### Shear modulus, elastic constant C11 and Debye temperature across crystals that contain carbon

Here we have 13 crystals that contain carbon, and the table gives their shear modulus, elastic constant C11 and Debye temperature as we calculate them with SevenNet-l3i5 in SevenNet 0.13.0.

```json
[
  {"crystal": "Ta2VCN2", "structure": "P3m1", "shear modulus (GPa)": 137.31, "C11 (GPa)": 475, "elastic Debye temperature (K)": 515},
  {"crystal": "TiTa2Cr2C5", "structure": "I4/mmm", "shear modulus (GPa)": 148.18, "C11 (GPa)": 470, "elastic Debye temperature (K)": 608},
  {"crystal": "Hf4VCN4", "structure": "R3m", "shear modulus (GPa)": 107.56, "C11 (GPa)": 396, "elastic Debye temperature (K)": 440},
  {"crystal": "TiVSiC", "structure": "R3m", "shear modulus (GPa)": 67.48, "C11 (GPa)": 267, "elastic Debye temperature (K)": 549},
  {"crystal": "Si4SnC5", "structure": "P3m1", "shear modulus (GPa)": 109.67, "C11 (GPa)": 368, "elastic Debye temperature (K)": 753},
  {"crystal": "Tl2CO", "structure": "P3m1", "shear modulus (GPa)": 25.23, "C11 (GPa)": 110, "elastic Debye temperature (K)": 203},
  {"crystal": "HfVCN", "structure": "R3m", "shear modulus (GPa)": 149.39, "C11 (GPa)": 503, "elastic Debye temperature (K)": 583},
  {"crystal": "TiAl2W3C2", "structure": "P3m1", "shear modulus (GPa)": 63.33, "C11 (GPa)": 258, "elastic Debye temperature (K)": 346},
  {"crystal": "Ti2NbAs2C", "structure": "P3m1", "shear modulus (GPa)": 55.83, "C11 (GPa)": 206, "elastic Debye temperature (K)": 398},
  {"crystal": "W3SnC", "structure": "Pm-3m", "shear modulus (GPa)": 55.05, "C11 (GPa)": 340, "elastic Debye temperature (K)": 261},
  {"crystal": "VC", "structure": "rock salt", "shear modulus (GPa)": 151.17, "C11 (GPa)": 670, "elastic Debye temperature (K)": 815},
  {"crystal": "WMoC", "structure": "I-4m2", "shear modulus (GPa)": 77.11, "C11 (GPa)": 497, "elastic Debye temperature (K)": 353},
  {"crystal": "Hf3Nb3Al6C10", "structure": "P-3m1", "shear modulus (GPa)": 116.54, "C11 (GPa)": 373, "elastic Debye temperature (K)": 591}
]
```

VC has the highest shear modulus in the table, 151.17 GPa, and Tl2CO has the lowest, 25.23 GPa. When the shear modulus goes up, the elastic constant C11 mostly goes up with it.

Compare Hf3Nb3Al6C10 with WMoC. With 116.54 GPa against 77.11 GPa, Hf3Nb3Al6C10 has the higher shear modulus, yet its elastic constant C11 of 373 GPa comes out lower than the 497 GPa we find for WMoC. We also see it for TiAl2W3C2 compared with W3SnC: TiAl2W3C2 has the higher shear modulus, 63.33 GPa to 55.05 GPa, while its elastic constant C11 of 258 GPa is lower than the 340 GPa we get for W3SnC. We get a mean shear modulus of 131.42 GPa for the 3 crystals that contain nitrogen and 86.96 GPa for all the others.